## Crystals of space group P3m1 and their elastic constant C13, effective electron mass and volume per atom

Below are 10 crystals of space group P3m1. Their elastic constant C13, effective electron mass and volume per atom were calculated with PBEsol. The program was GPAW 26.7.0.

```
crystal     C13 (GPa)  electron mass (mₑ)  volume per atom (Å³)
Sc2CS              70                1.13                  19.4
MgZn2CdS4          46                0.17                  21.3
ZnCd2SeS2          44                0.10                  23.8
Zn3Cd3Se5S         40                0.08                  24.5
Mg3HgSe2S2         38                0.16                  25.1
Zn2CdTeSe2         35                0.07                  26.0
CaZnSe2            35                0.14                  28.0
Mg2HgTe2Se         27                0.07                  31.2
MgZnHgTe3          28                0.05                  31.8
Ca2SbCl            20                0.34                  33.0
```

No crystal in the table has an elastic constant C13 above that of Sc2CS, which is 70 GPa. No crystal has one below that of Ca2SbCl, which is 20 GPa. The volume per atom and the elastic constant C13 tend to move in opposite directions. There may be exceptions.

Compare MgZnHgTe3 with Mg2HgTe2Se. MgZnHgTe3 has a volume per atom of 31.8 Å³, Mg2HgTe2Se one of 31.2 Å³. Still, MgZnHgTe3 has a higher elastic constant C13, with 28 GPa against 27 GPa. Take the 5 crystals that contain sulfur. Their elastic constants C13 average 48 GPa. The remaining crystals average 29 GPa.